For 15 crystals of space group Cm, the formation energy, band gap and volume per atom were calculated with r2SCAN using VASP 6.6.1, and the results are collected below.

```
crystal      formation energy (eV/atom)  band gap (eV)  volume per atom (Å³)
ZnSiO3                            -2.22          1.352                  10.2
MgCd2O3                           -1.73          0.868                  14.8
TaNb4VC2N4                        -1.00          0.000                  10.7
K2Na2H4Se3S                       -0.77          3.141                  22.6
CuAu2Sn3                          -0.09          0.000                  21.6
TiAu4Pt4                          -0.32          0.000                  16.2
Cu2HgPbSeS3                       -0.29          0.000                  23.0
Sn4Te2SeS5                        -0.36          0.000                  26.9
TaNb2Al7Cu2                       -0.26          0.000                  15.3
ScAl2B5P8                         -0.27          0.617                  15.0
Ta4WMoC2N4                        -0.78          0.000                  11.4
Si5Ge6Pb                           0.10          0.207                  22.7
InB5Sb5As                          0.37          0.000                  19.7
LaY2Al3O9                         -3.42          2.619                  12.2
Sc3B5N8                           -1.22          2.144                   9.5
```

Across the table, a higher formation energy and a larger volume per atom generally occur together. Exceptions exist. One is InB5Sb5As, whose formation energy of 0.37 eV/atom is higher than the -0.36 eV/atom of Sn4Te2SeS5, while its volume per atom of 19.7 Å³ is smaller than the 26.9 Å³ of Sn4Te2SeS5.

Sn4Te2SeS5 has the largest volume per atom (26.9 Å³) and Sc3B5N8 the smallest volume per atom (9.5 Å³). For the 3 crystals that contain selenium, the mean volume per atom comes to 24.2 Å³. The other crystals average 14.9 Å³.